The following table gives net spin moment per atom and density of states near the Fermi level for 8 films that contain vanadium, as calculated by the unnamed code at the r2SCAN level.

```json
[
  {"crystal": "VPt3(111)", "crystal structure": "Cu3Au type", "film": "6.8 Å", "net moment per atom (μB)": 0.352, "DOS within 0.2 eV of the Fermi level (states/eV per atom)": 1.074},
  {"crystal": "VO2(100)", "crystal structure": "Pnma", "film": "9.3 Å", "net moment per atom (μB)": 0.333, "DOS within 0.2 eV of the Fermi level (states/eV per atom)": 0.303},
  {"crystal": "Ta2NbV2Si2Ge2(001)", "crystal structure": "–", "film": "13 Å, V at the surface", "net moment per atom (μB)": 0.477, "DOS within 0.2 eV of the Fermi level (states/eV per atom)": 0.737},
  {"crystal": "Zr2VN3(10-10)", "crystal structure": "–", "film": "8 Å, V at the surface", "net moment per atom (μB)": 0.401, "DOS within 0.2 eV of the Fermi level (states/eV per atom)": 0.318},
  {"crystal": "Ti3V10Mo2C10(11-20)", "crystal structure": "–", "film": "7 Å, Mo at the surface", "net moment per atom (μB)": 0.183, "DOS within 0.2 eV of the Fermi level (states/eV per atom)": 0.528},
  {"crystal": "Zr2Ti3V10C10(11-20)", "crystal structure": "–", "film": "7 Å, Zr at the surface", "net moment per atom (μB)": 0.182, "DOS within 0.2 eV of the Fermi level (states/eV per atom)": 0.425},
  {"crystal": "Ti2VSi2Ge(010)", "crystal structure": "–", "film": "9 Å, V at the surface", "net moment per atom (μB)": 0.317, "DOS within 0.2 eV of the Fermi level (states/eV per atom)": 0.594},
  {"crystal": "Zr2TiVSi4(100)", "crystal structure": "–", "film": "8 Å, V at the surface", "net moment per atom (μB)": 0.292, "DOS within 0.2 eV of the Fermi level (states/eV per atom)": 0.490}
]
```

The largest net spin moment per atom in the table is that of Ta2NbV2Si2Ge2(001) (0.477 μB), the smallest that of Zr2Ti3V10C10(11-20) (0.182 μB). No clear dependence of net spin moment per atom on density of states near the Fermi level is apparent in these data.